**Formation energy and density of states near the Fermi level in crystals of space group P4/mmm that contain iridium**

For 13 crystals of space group P4/mmm that contain iridium, the formation energy and density of states near the Fermi level given below were obtained from LDA calculations performed in GPAW 26.7.0.

```
crystal     formation energy (eV/atom)  DOS within 0.2 eV of the Fermi level (states/eV per atom)
Al2RhIr                         -1.005                                                       0.27
Al2CoIr                         -0.796                                                       0.35
NbAlIr2                         -0.789                                                       0.45
NbRhIr2                         -0.604                                                       0.41
Al4CoIr                         -0.569                                                       0.38
TiAl5Ir                         -0.545                                                       0.44
Al4Ni2AgIr                      -0.541                                                       0.42
NbIr                            -0.535                                                       0.78
Al3Cu2Ir                        -0.444                                                       0.33
Mn6NiIrN2                       -0.307                                                       1.12
IrRu                            -0.028                                                       0.85
Hg2Ir                            0.149                                                       0.45
CuIr                             0.306                                                       1.45
```

The data show a tendency for the formation energy to be higher in crystals whose density of states near the Fermi level is higher. NbAlIr2 and Al3Cu2Ir depart from this tendency. NbAlIr2 has the higher density of states near the Fermi level (0.45 states/eV per atom against 0.33 states/eV per atom), yet its formation energy (-0.789 eV/atom) is lower than that of Al3Cu2Ir (-0.444 eV/atom). The density of states near the Fermi level of CuIr, 1.45 states/eV per atom, is the highest density of states near the Fermi level in the set. At the other end lies Al2RhIr, with 0.27 states/eV per atom. The 7 crystals that contain aluminium have a mean density of states near the Fermi level of 0.38 states/eV per atom, the others one of 0.84 states/eV per atom.